# Electron affinity and ionisation energy of films with (010) faces

The table below lists 16 films with (010) faces with their electron affinity and ionisation energy, all calculated with PBEsol in SIESTA. We take the crystal structures as relaxed earlier with r2SCAN.

```json
[
  {"crystal": "AlGa2As2P(010)", "crystal structure": "Cm", "film": "5.9 Å", "electron affinity (eV)": 4.90, "ionisation energy (eV)": 5.254},
  {"crystal": "SiO2(010)", "crystal structure": "Cc", "film": "13.1 Å", "electron affinity (eV)": 4.79, "ionisation energy (eV)": 6.376},
  {"crystal": "AlGaIn2P4(010)", "crystal structure": "Cm", "film": "6.0 Å", "electron affinity (eV)": 4.77, "ionisation energy (eV)": 5.364},
  {"crystal": "TaVO5(010)", "crystal structure": "P2_1/m", "film": "5.6 Å", "electron affinity (eV)": 4.72, "ionisation energy (eV)": 6.747},
  {"crystal": "TaAsO(010)", "crystal structure": "P2_1/c", "film": "5.6 Å", "electron affinity (eV)": 4.61, "ionisation energy (eV)": 4.793},
  {"crystal": "Ga2InSb3(010)", "crystal structure": "Imm2", "film": "6.7 Å", "electron affinity (eV)": 4.52, "ionisation energy (eV)": 4.534},
  {"crystal": "Nb2O5(010)", "crystal structure": "Pmmn", "film": "12.8 Å", "electron affinity (eV)": 4.51, "ionisation energy (eV)": 5.739},
  {"crystal": "ZrHfSe4(010)", "crystal structure": "P2_1/m", "film": "4.0 Å", "electron affinity (eV)": 4.37, "ionisation energy (eV)": 5.877},
  {"crystal": "ZnHg2Te3(010)", "crystal structure": "Imm2", "film": "13.3 Å", "electron affinity (eV)": 4.09, "ionisation energy (eV)": 4.971},
  {"crystal": "ScInN2(010)", "crystal structure": "Pmc2_1", "film": "6.1 Å", "electron affinity (eV)": 3.91, "ionisation energy (eV)": 5.185},
  {"crystal": "Zn2CdHg2Te5(010)", "crystal structure": "Imm2", "film": "8.9 Å", "electron affinity (eV)": 3.83, "ionisation energy (eV)": 5.052},
  {"crystal": "AlGa2As3(010)", "crystal structure": "Cmc2_1", "film": "10.4 Å", "electron affinity (eV)": 3.73, "ionisation energy (eV)": 4.991},
  {"crystal": "HfO2(010)", "crystal structure": "Pca2_1", "film": "15.0 Å", "electron affinity (eV)": 3.33, "ionisation energy (eV)": 6.992},
  {"crystal": "Sr2PdO3(010)", "crystal structure": "Immm", "film": "7.9 Å", "electron affinity (eV)": 2.99, "ionisation energy (eV)": 3.017},
  {"crystal": "BaZnF4(010)", "crystal structure": "Cmc2_1", "film": "21.8 Å", "electron affinity (eV)": 2.29, "ionisation energy (eV)": 7.151},
  {"crystal": "BaSnS2(010)", "crystal structure": "P2_1/c", "film": "18.1 Å", "electron affinity (eV)": 1.81, "ionisation energy (eV)": 3.647}
]
```

If we compare the ionisation energy with the electron affinity, no consistent pattern appears for these crystals. For the electron affinity, the two extremes are AlGa2As2P(010), at 4.90 eV, and BaSnS2(010), at 1.81 eV.